### Results for point defects in crystals that contain chlorine: maximum atomic spin moment, distance to the site's neighbours, maximum gap near the Fermi level and change in volume per atom

For 9 point defects in crystals that contain chlorine, the maximum atomic spin moment, distance to the site's neighbours, maximum gap near the Fermi level and change in volume per atom were calculated with r2SCAN+D3(BJ) using VASP and are given below.

```
crystal,crystal structure,defect,max. spin moment of an atom (μB),mean distance to neighbours (Å),max. gap near the Fermi level (eV),change in volume (%)
AlClO,Pmmn,"P-doped, cell of 24 atoms",0.32,2.3809,3.246,5.733
MgZnCl4,P-4m2,12.5% Se,0.54,2.3971,2.662,2.790
BeCl2,Ibam,12.5% Se,0.54,2.2066,4.317,2.004
SbI3Cl8,P-1,11.1% Se,0.20,2.4560,0.451,1.456
ZrCl4,P2/c,"Se-doped, cell of 30 atoms",0.53,2.5172,1.613,1.099
BiSCl,Pnma,12.5% P,0.33,2.6822,0.991,0.304
NbCl3O,P-42_1m,12.5% N,0.55,1.9136,1.389,-0.045
ZnCd2Cl6,P-3m1,25% Ga,0.44,2.5905,2.227,-0.715
CuBiSCl2,Cmcm,25% Zr,0.63,2.6789,0.370,-2.063
```

In most cases, the maximum gap near the Fermi level is larger where the change in volume per atom is larger. Compared with ZnCd2Cl6 with 25% Ga, SbI3Cl8 with 11.1% Se has a larger change in volume per atom, 1.456 % against −0.715 %, and nevertheless a smaller maximum gap near the Fermi level, 0.451 eV against 2.227 eV. Among these crystals, the maximum gap near the Fermi level of BeCl2 with 12.5% Se is largest, at 4.317 eV. That of CuBiSCl2 with 25% Zr is smallest, at 0.370 eV.